We calculated the transverse speeds of sound of 13 crystals of space group C2/m that contain tungsten. The method was EAM, and the runs were done in LAMMPS. The mean atomic mass needs no calculation of this kind. You can read it off the formula.

```
crystal,mean atomic mass (u),transverse speed of sound (km/s)
Ta2W3,183,2.502
Ta2WMo2,148,2.643
TaW4,183,2.689
TaW2Mo,161,2.730
TaW6,183,2.738
Ta2W2Mo3,145,2.771
TiW4,157,2.786
Ti2W5,145,2.816
W5Mo2,159,2.985
W3Mo4,134,3.133
W2Mo5,121,3.230
WMo3,118,3.257
WMo6,109,3.355
```

Now compare the transverse speed of sound with the mean atomic mass. Crystals whose transverse speed of sound is higher mostly have a lower mean atomic mass. This is a tendency, not a strict rule. Not every pair follows this. For TaW6, the transverse speed of sound is 2.738 km/s, above the 2.643 km/s of Ta2WMo2. But the mean atomic mass of TaW6 is 183 u, which is higher than the 148 u of Ta2WMo2. W5Mo2 and Ta2W2Mo3 are another case. Compare the transverse speed of sound first: 2.985 km/s for W5Mo2 and 2.771 km/s for Ta2W2Mo3. So W5Mo2 has the higher transverse speed of sound. Now the mean atomic mass: 159 u for W5Mo2 and 145 u for Ta2W2Mo3. So the mean atomic mass of W5Mo2 is higher, which goes against the tendency.